Table of volume per atom and density for crystals of space group P4mm

The volume per atom and density below were calculated for 10 crystals of space group P4mm with PBE, using VASP 6.6.1. The mean atomic mass follows from the formula alone and was not calculated.

```
crystal,volume per atom (Å³),density (g/cm³),mean atomic mass (u)
BiTe,32.8,8.52,168.3
CePt3B,16.5,14.84,147.2
GeSnTe3,35.3,5.40,114.8
CaTiOs2Br2,25.2,6.91,104.7
Cd3SnO,20.9,7.49,94.4
GeSnO2,16.8,5.51,55.8
Al3RuGe2,16.7,5.41,54.5
CsBe3Ag,23.1,3.85,53.6
ScSbS3,24.9,3.51,52.6
MgCdO,16.2,5.22,50.9
```

The highest density belongs to CePt3B at 14.84 g/cm³, the lowest density to ScSbS3 at 3.51 g/cm³. Mean atomic mass and density mostly rise together: a higher mean atomic mass usually means a higher density. One exception is GeSnTe3 compared with Cd3SnO: a higher mean atomic mass (114.8 u against 94.4 u), but a lower density (5.40 g/cm³ against 7.49 g/cm³). Although the atoms of GeSnTe3 are heavier, its volume per atom of 35.3 Å³ against 20.9 Å³ for Cd3SnO more than makes up for it, so GeSnTe3 is the less dense of the two.